For 8 crystals of space group I4/m that contain sulfur, lattice parameter a and maximum zone-centre phonon frequency without LO shift as calculated with MACE-MPA-0 using MACE.

| crystal | a (Å) | max. phonon at Γ, no LO shift (cm⁻¹) |
|---|---|---|
| Sr2TiOsS6 | 6.34 | 393 |
| Sr2PtSO6 | 5.25 | 633 |
| Mg4ZnS5 | 8.21 | 281 |
| La2SnPbS6 | 7.08 | 350 |
| Sr2TiRuS6 | 6.28 | 381 |
| Sr2ZrSnS2O4 | 5.82 | 555 |
| Sr2ZrNbS2O4 | 5.80 | 621 |
| Sr2TiIrS6 | 6.31 | 387 |

Lattice parameter a ranges from 5.25 Å for Sr2PtSO6 to 8.21 Å for Mg4ZnS5. Maximum zone-centre phonon frequency without LO shift tends to fall as lattice parameter a rises in this table. Sr2TiOsS6 and Sr2TiRuS6 go against this. Sr2TiOsS6 has the larger lattice parameter a (6.34 Å against 6.28 Å) but a higher maximum zone-centre phonon frequency without LO shift (393 cm⁻¹ against 381 cm⁻¹).